Mean nearest-neighbour distance and density for a set of crystals of space group P-6m2

For 17 crystals of space group P-6m2, we calculated the mean nearest-neighbour distance and density with PET-MAD-S 1.6+D3(BJ) in UPET, and the results are collected in the table below. Only the mean atomic mass is derived from the formula, not from the calculations.

```json
[
  {"crystal": "WMoTe4", "mean nearest-neighbour distance (Å)": 2.7227, "mean atomic mass (u)": 132, "density (g/cm³)": 8.502},
  {"crystal": "WTeS", "mean nearest-neighbour distance (Å)": 2.5699, "mean atomic mass (u)": 114, "density (g/cm³)": 8.952},
  {"crystal": "La2Se2S", "mean nearest-neighbour distance (Å)": 2.9008, "mean atomic mass (u)": 94, "density (g/cm³)": 4.534},
  {"crystal": "WMo3Se8", "mean nearest-neighbour distance (Å)": 2.5256, "mean atomic mass (u)": 92, "density (g/cm³)": 7.359},
  {"crystal": "Cs2MgCdBr6", "mean nearest-neighbour distance (Å)": 2.9228, "mean atomic mass (u)": 88, "density (g/cm³)": 4.445},
  {"crystal": "In2SeS", "mean nearest-neighbour distance (Å)": 2.5828, "mean atomic mass (u)": 85, "density (g/cm³)": 5.112},
  {"crystal": "AlGaIn2Se6", "mean nearest-neighbour distance (Å)": 2.5709, "mean atomic mass (u)": 80, "density (g/cm³)": 5.494},
  {"crystal": "Y4As2S3", "mean nearest-neighbour distance (Å)": 2.7390, "mean atomic mass (u)": 67, "density (g/cm³)": 4.378},
  {"crystal": "BaScGeH", "mean nearest-neighbour distance (Å)": 2.5343, "mean atomic mass (u)": 64, "density (g/cm³)": 4.730},
  {"crystal": "Ga2SeS", "mean nearest-neighbour distance (Å)": 2.3940, "mean atomic mass (u)": 63, "density (g/cm³)": 4.558},
  {"crystal": "MgZnSe2", "mean nearest-neighbour distance (Å)": 2.5096, "mean atomic mass (u)": 62, "density (g/cm³)": 4.478},
  {"crystal": "BeIn2P2S", "mean nearest-neighbour distance (Å)": 2.3340, "mean atomic mass (u)": 55, "density (g/cm³)": 4.109},
  {"crystal": "GaS", "mean nearest-neighbour distance (Å)": 2.3274, "mean atomic mass (u)": 51, "density (g/cm³)": 3.959},
  {"crystal": "Al2SeS", "mean nearest-neighbour distance (Å)": 2.3777, "mean atomic mass (u)": 41, "density (g/cm³)": 2.926},
  {"crystal": "GaBN2", "mean nearest-neighbour distance (Å)": 1.6862, "mean atomic mass (u)": 27, "density (g/cm³)": 3.528},
  {"crystal": "AlB7P8", "mean nearest-neighbour distance (Å)": 1.8798, "mean atomic mass (u)": 22, "density (g/cm³)": 2.166},
  {"crystal": "B4PN3", "mean nearest-neighbour distance (Å)": 1.5718, "mean atomic mass (u)": 15, "density (g/cm³)": 2.116}
]
```

Of all entries, WTeS has the highest density (8.952 g/cm³) and B4PN3 the lowest (2.116 g/cm³). Across the table, density and mean atomic mass broadly rise together.

Exceptions do occur. AlGaIn2Se6 has a higher density than La2Se2S (5.494 g/cm³ against 4.534 g/cm³), yet its mean atomic mass is lower (80 u against 94 u). Although its atoms are heavier, La2Se2S is the less dense of the two because they take up more room: 34.26 Å³ per atom against 24.19 Å³ for AlGaIn2Se6. Since density is mean atomic mass over volume per atom, the larger volume outweighs the higher mass.